The table lists the maximum shift of a host atom and outward shift of the neighbours of 16 point defects in crystals that contain silicon, calculated with Tersoff in LAMMPS.

| crystal | crystal structure | defect | max. shift of a host atom (Å) | mean outward shift of neighbours (Å) |
|---|---|---|---|---|
| Si7Ge3 | Cm | Si vacancy (site 3 of 7), cell of 29 atoms | 0.25 | 0.212 |
| Si3Ge5 | Cm | Ge vacancy (site 2 of 5), cell of 31 atoms | 0.16 | 0.101 |
| SiGe3 | P3m1 | Ge vacancy (site 4 of 9), cell of 35 atoms | 0.17 | 0.123 |
| Si5Ge | P3m1 | Si vacancy (site 7 of 10), cell of 35 atoms | 0.28 | 0.276 |
| Si5Ge2 | R-3m | Ge-on-Si antisite (site 2 of 5), cell of 42 atoms | 0.04 | 0.033 |
| Si3Ge | P3m1 | Si-on-Ge antisite, cell of 36 atoms | 0.04 | −0.034 |
| Si4Ge | R3m | Si vacancy (site 1 of 8), cell of 39 atoms | 0.19 | 0.180 |
| Si9C | R3m | Si vacancy (site 6 of 9), cell of 39 atoms | 0.96 | −0.281 |
| SiO2 | Pna2_1 | O vacancy (site 2 of 2), cell of 23 atoms | 0.39 | −0.301 |
| Si5C3 | P-43m | Si-on-C antisite, cell of 32 atoms | 0.30 | 0.297 |
| SiGe7 | P3m1 | Si-on-Ge antisite (site 3 of 7), cell of 72 atoms | 0.04 | −0.033 |
| Si9Ge | R3m | Si vacancy (site 9 of 9), cell of 29 atoms | 0.24 | 0.137 |
| SiGe6 | R-3m | Ge vacancy (site 6 of 6), cell of 55 atoms | 0.16 | 0.100 |
| Si13Ge | R3m | Si vacancy (site 9 of 13), cell of 41 atoms | 0.58 | −0.074 |
| Si7Ge5 | P3m1 | Ge-on-Si antisite (site 1 of 7), cell of 36 atoms | 0.04 | 0.035 |
| Si2Ge | C2/m | Ge vacancy (next to 3 Ge and 1 Si), cell of 71 atoms | 0.23 | 0.111 |

Within this set, knowing the outward shift of the neighbours of a crystal says little about its maximum shift of a host atom. Of the crystals listed, the Si-on-C antisite in Si5C3 has the largest outward shift of the neighbours (0.297 Å) and the O vacancy in SiO2 the smallest (−0.301 Å).